Crystals of space group Fmm2: calculated density and formation energy

For 13 crystals of space group Fmm2, we calculated the density and formation energy with rVV10, using the unnamed code. The results are given below. The mean atomic mass follows from the formula alone and does not depend on the calculations.

| crystal | density (g/cm³) | formation energy (eV/atom) | mean atomic mass (u) |
|---|---|---|---|
| BN | 2.2 | −1.3223 | 12.4 |
| AlB2N3 | 2.4 | −1.1164 | 15.1 |
| ScB2N3 | 2.9 | −1.1128 | 18.1 |
| BP | 2.0 | −0.0648 | 20.9 |
| GaB2N3 | 3.5 | −0.8374 | 22.2 |
| InB2N3 | 4.4 | −0.5573 | 29.7 |
| MnCrAl2Cl4O4 | 3.2 | −2.0850 | 30.6 |
| InB2P3 | 3.2 | 0.1651 | 38.2 |
| BAs | 3.7 | 0.3890 | 42.9 |
| InB2As3 | 4.5 | 0.4511 | 60.2 |
| Sn4TeS7 | 4.1 | −0.3776 | 68.9 |
| InB2Sb3 | 5.2 | 0.7481 | 83.6 |
| Sn2Te3S | 5.2 | −0.1431 | 108.7 |

Where the mean atomic mass is higher, the density is usually higher too. BP departs from this trend. Its mean atomic mass is higher than that of AlB2N3 (20.9 u against 15.1 u), yet its density is lower (2.0 g/cm³ against 2.4 g/cm³). BP is less dense than AlB2N3 although its atoms are heavier, because they take up more room (16.985 Å³ per atom against 10.466 Å³). The mean density is 4.3 g/cm³ among the 4 crystals that contain indium and 3.2 g/cm³ among the rest. Along the series InB2N3 4.4 g/cm³, InB2P3 3.2 g/cm³, InB2As3 4.5 g/cm³, InB2Sb3 5.2 g/cm³, the density changes direction as the element moves down its group.